I ran LAK calculations in VASP 6.6.1 for 14 point defects in crystals that contain indium, and the table collects the resulting change in volume per atom and distance to the site's neighbours.

| crystal | crystal structure | defect | change in volume (%) | mean distance to neighbours (Å) |
|---|---|---|---|---|
| Al5InSb6 | Pm | Sn-doped, cell of 24 atoms | 2.781 | 2.934 |
| In2SbAs | P-4m2 | 25% Zn | -6.116 | 2.610 |
| GaIn3As4 | R3m | Pb-doped, cell of 32 atoms | 2.736 | 2.830 |
| In5As2P3 | I-4m2 | 20% Si | -5.709 | 2.419 |
| Ga2InN3 | R3 | Cd-doped, cell of 24 atoms | 0.352 | 2.228 |
| AlGa2InSb4 | Pm | Pb-doped, cell of 32 atoms | 1.594 | 2.989 |
| Ga2In3As5 | I-4m2 | 10% Te | 4.318 | 2.925 |
| In5Sb4As | I-4m2 | 20% Ti | -1.824 | 2.810 |
| GaInCu2O4 | P-3m1 | 25% Cl | 15.982 | 2.127 |
| In5AsP4 | R3m | 25% S | 3.483 | 2.669 |
| GaIn3SbAs3 | Pmm2 | 16.7% Te, +1% biaxial strain in the (001) plane | 3.208 | 2.855 |
| LuInCu2 | Heusler | 25% Ag | 5.252 | 2.954 |
| AlGaIn2O6 | P-6m2 | 16.7% P | 16.808 | 2.074 |
| CaIn2 | P6_3/mmc | 25% Ag | -3.051 | 3.256 |

Of all the entries, CaIn2 with 25% Ag comes out with the largest distance to the site's neighbours (3.256 Å) and AlGaIn2O6 with 16.7% P with the smallest (2.074 Å). I could not see any consistent connection between the distances to the site's neighbours and the changes in volume per atom in this set.